Computed elastic constant C44 and Young's modulus for crystals that contain lithium

Below are 7 crystals that contain lithium. The elastic constant C44 and Young's modulus shown for them are PET-OMat-S results from UPET 0.3.1.

| crystal | C44 (GPa) | Young's modulus (GPa) |
|---|---|---|
| Ba2NaLiP2 (P-62m) | 26 | 33 |
| LiPd2Sn (Heusler) | 52 | 50 |
| LiIn2Pt (Heusler) | 53 | 80 |
| LiMgPd2 (Heusler) | 49 | 92 |
| LiTiFePt (F-43m) | 53 | 107 |
| Li2TaNbO6 (P4/m) | 63 | 238 |
| Li2TaAsO6 (P4/m) | 89 | 272 |

In the table, Li2TaAsO6 has the highest Young's modulus. That value is 272 GPa. At the other end sits Ba2NaLiP2, with 33 GPa. The elastic constant C44 and the Young's modulus tend to move together. A higher elastic constant C44 usually comes with a higher Young's modulus. There can be exceptions. LiPd2Sn and LiMgPd2 break the pattern. The elastic constant C44 of LiPd2Sn is higher: 52 GPa against 49 GPa. But its Young's modulus is lower: 50 GPa against 92 GPa.